Listed below are 13 crystals of space group P-62m together with their volumes per atom. These values were obtained from calculations with r2SCAN performed in the unnamed plane-wave code. The column for the mean atomic mass was determined by the formula of each compound, not by the calculations.

| crystal | mean atomic mass (u) | volume per atom (Å³) |
|---|---|---|
| Ti6Si2Ge | 46.22 | 15.856 |
| HfReSi | 130.93 | 15.655 |
| HfTiSi | 84.81 | 17.108 |
| Zr3VRu3Si2 | 76.00 | 16.142 |
| ZrVRu | 81.08 | 16.733 |
| Ta6Si2B | 128.08 | 15.348 |
| HfO | 97.24 | 12.438 |
| ScAgGe | 75.15 | 18.375 |
| Rb5AgTe3 | 102.00 | 49.210 |
| HfIrSi | 132.93 | 15.635 |
| Pt2Ge | 154.26 | 15.480 |
| HfTiTe2 | 120.39 | 22.520 |
| TiCoSi | 44.96 | 12.708 |

The volume per atom was largest for Rb5AgTe3, at 49.210 Å³, and smallest for HfO, at 12.438 Å³. Ordering the crystals by volume per atom did not bring their mean atomic mass into any evident pattern.